The work function and surface energy of films that contain germanium from calculation

For 14 films that contain germanium, the work function and surface energy were computed with CP2K 2026.2 using PBE. The values are collected in the table below.

| crystal | crystal structure | film | work function (eV) | surface energy (J/m²) |
|---|---|---|---|---|
| GeSiC2(11-20) | R3m | 9.5 Å | 4.78 | 1.8 |
| RhGe(11-20) | wurtzite | 3.7 Å | 4.74 | 0.4 |
| CoCuGe2(100) | Pmn2_1 | 3.5 Å | 4.69 | 1.1 |
| NbIrGe(001) | Pnma | 14.9 Å | 4.52 | 2.3 |
| Co2SiGe(100) | P2_1 | 4.5 Å | 4.47 | 1.4 |
| Ti3NiPt2Ge3(100) | I-4m2 | 4.1 Å | 4.46 | 1.7 |
| NiPdGe(010) | Amm2 | 22.2 Å | 4.38 | 1.5 |
| SiGe2Pb(11-20) | R3m | 8.3 Å | 4.31 | 0.6 |
| TiPtGe(110) | half-Heusler | 6.4 Å | 4.30 | 1.9 |
| YNi2Ge2(100) | I4/mmm | 6.1 Å | 4.25 | 1.5 |
| Ti3CoPd2Ge3(110) | Amm2 | 7.1 Å | 4.16 | 1.8 |
| Hf3Ge2(100) | P4/mbm | 10.8 Å | 3.93 | 2.1 |
| LaRhGe3(100) | I4mm | 6.7 Å | 3.88 | 0.9 |
| LaCu2Ge2(100) | I4/mmm | 4.2 Å | 3.86 | 1.2 |

Across these crystals, surface energy and work function appear to vary independently of one another.